For 9 crystals that contain germanium, the elastic constant C13, minimum direct gap, elastic constant C33 and elastic constant C44 were calculated with PBEsol in GPAW. The results are given below.

| crystal | C13 (GPa) | minimum direct gap (eV) | C33 (GPa) | C44 (GPa) |
|---|---|---|---|---|
| GeSn2Te2S (P3m1) | 30.12 | 0.183 | 53.7 | 39 |
| CaMgGe2O6 (R-3) | 35.53 | 4.050 | 177.2 | 33 |
| Si4Ge5Sn (I-4) | 50.19 | 1.097 | 125.8 | 62 |
| Si2Ge (I4_1/amd) | 59.69 | 0.373 | 145.2 | 70 |
| MgGeN2 (R3m) | 62.03 | 0.151 | 299.8 | 51 |
| GePbB2O6 (R-3) | 93.74 | 4.218 | 134.7 | 42 |
| ZnGeN2 (R-3m) | 98.93 | 1.030 | 427.1 | 62 |
| ZrGeC2 (P3m1) | 113.15 | 1.232 | 209.9 | 37 |
| CdGeN2 (I-42d) | 138.01 | 0.792 | 191.0 | 103 |

There is a positive tendency: where the elastic constant C13 is higher, the elastic constant C33 is usually higher. The tendency does not hold for GePbB2O6 and CaMgGe2O6. Although GePbB2O6 has a higher elastic constant C13 (93.74 GPa against 35.53 GPa), its elastic constant C33 is lower (134.7 GPa against 177.2 GPa). Crystals that contain nitrogen, 3 in total, average 99.66 GPa in elastic constant C13, compared with 63.74 GPa for the remaining ones. Some of these crystals exist only on paper. Calculations of this kind do not tell whether all of them can be made.